For 16 films with (001) faces, the mean nearest-neighbour distance, surface energy and work function were calculated with r2SCAN, using the unnamed code. The results are given in the following table.

```
crystal,crystal structure,film,mean nearest-neighbour distance (Å),surface energy (J/m²),work function (eV)
La(001),fcc,12.8 Å,3.60,0.72,2.7
Al(001),fcc,22.1 Å,2.81,1.14,4.4
PtSn4(001),Ccce,9.6 Å,2.69,0.65,4.5
Ta4InTe4Se4(001),F-43m,16.8 Å,2.61,0.18,4.8
WMo(001),Imma,4.5 Å,2.57,3.11,4.5
TiSe(001),Pnma,12.5 Å,2.54,1.13,4.0
Ni3Sn2(001),Pnma,16.4 Å,2.51,1.29,4.7
GaPt(001),P2_13,5.0 Å,2.50,1.12,4.9
Cu(001),fcc,8.9 Å,2.49,1.75,4.5
TiSi2(001),Fddd,8.5 Å,2.49,2.04,3.6
MgAl2Cu(001),Cmcm,7.0 Å,2.47,1.56,4.0
HfCo4Ge6(001),I-42m,12.8 Å,2.34,1.29,5.1
Co2PtSi6(001),Immm,5.8 Å,2.27,1.89,4.9
Sr2VO4(001),I4/mmm,18.8 Å,2.11,0.73,2.0
Ta4N5(001),I4/m,4.3 Å,2.10,1.50,2.9
Si2C(001),Fd-3m,4.0 Å,1.97,0.65,4.2
```

Of all entries, WMo(001) has the highest surface energy (3.11 J/m²) and Ta4InTe4Se4(001) the lowest (0.18 J/m²). A plot of the mean nearest-neighbour distance against the surface energy for these crystals would show no clear trend. La(001) and Sr2VO4(001) have nearly the same surface energy (0.72 J/m² and 0.73 J/m²) but clearly different values of mean nearest-neighbour distance (3.60 Å and 2.11 Å).